Table of energy of the first bright exciton and median optical transition energy for crystals of three elements

The table below lists the energy of the first bright exciton and median optical transition energy of 8 crystals of three elements, calculated with G0W0+BSE in VASP. The crystal structures were relaxed beforehand with HSE06.

```
crystal         structure  first bright exciton (eV)  median optical transition energy (eV)
TiGeO4                I-4                       5.87                                  8.308
Si5SnN8                Pm                       4.66                                  9.368
GeSnO4                I-4                       5.22                                  9.769
VTlF8                Amm2                       3.64                                 10.240
NaCdF3   cubic perovskite                       6.25                                 11.282
SiGeO4                I-4                       6.33                                 12.222
GeCO4                 I-4                       7.54                                 12.552
KCdF3    cubic perovskite                       6.61                                 13.283
```

The median optical transition energy ranges from 8.308 eV for TiGeO4 to 13.283 eV for KCdF3. The median optical transition energy and the energy of the first bright exciton broadly move together: crystals with a higher median optical transition energy mostly show a higher energy of the first bright exciton. The tendency does not hold for VTlF8 and TiGeO4. The median optical transition energy is 10.240 eV for VTlF8 and 8.308 eV for TiGeO4, while the energy of the first bright exciton is 3.64 eV and 5.87 eV respectively, so the energy of the first bright exciton of VTlF8 is lower.